# Calculated minimum optical phonon frequency and lattice parameter a of crystals of space group Pm-3

The following table covers 11 crystals of space group Pm-3. Their minimum optical phonon frequency and lattice parameter a are not measured values but results of MACE-MPA-0 calculations that I carried out with MACE 0.3.16. The column of mean atomic masses is derived from the formulas alone.

| crystal | min. optical phonon at Γ (cm⁻¹) | a (Å) | mean atomic mass (u) |
|---|---|---|---|
| PtIrMo6 | −33.44 | 4.9865 | 120.38 |
| Nb6GaPb | 57.20 | 5.2844 | 104.29 |
| Nb6InSn | 74.45 | 5.3400 | 98.87 |
| Nb6GaIn | 37.34 | 5.2537 | 92.75 |
| Nb6InSi | 77.30 | 5.2291 | 87.54 |
| CoCuMo6 | 101.20 | 4.9243 | 87.27 |
| MgZnPt6O8 | 39.74 | 5.7888 | 86.76 |
| Ti6CuIr | 84.75 | 4.9805 | 67.87 |
| V6RuGe | 116.08 | 4.7302 | 59.92 |
| Cr6SiAs | 137.45 | 4.5166 | 51.87 |
| V6NiSi | 105.71 | 4.6590 | 49.05 |

The table shows a general trend of lower minimum optical phonon frequencies in crystals with higher mean atomic masses. Nb6GaPb does not fit this tendency: its mean atomic mass is higher than that of Nb6GaIn (104.29 u against 92.75 u), yet its minimum optical phonon frequency is higher (57.20 cm⁻¹ against 37.34 cm⁻¹). The 3 crystals that contain silicon have a mean minimum optical phonon frequency of 106.82 cm⁻¹, and the others one of 59.66 cm⁻¹.

I list imaginary phonon frequencies in the table as negative numbers. Wherever one appears, the structure is not stable in this form.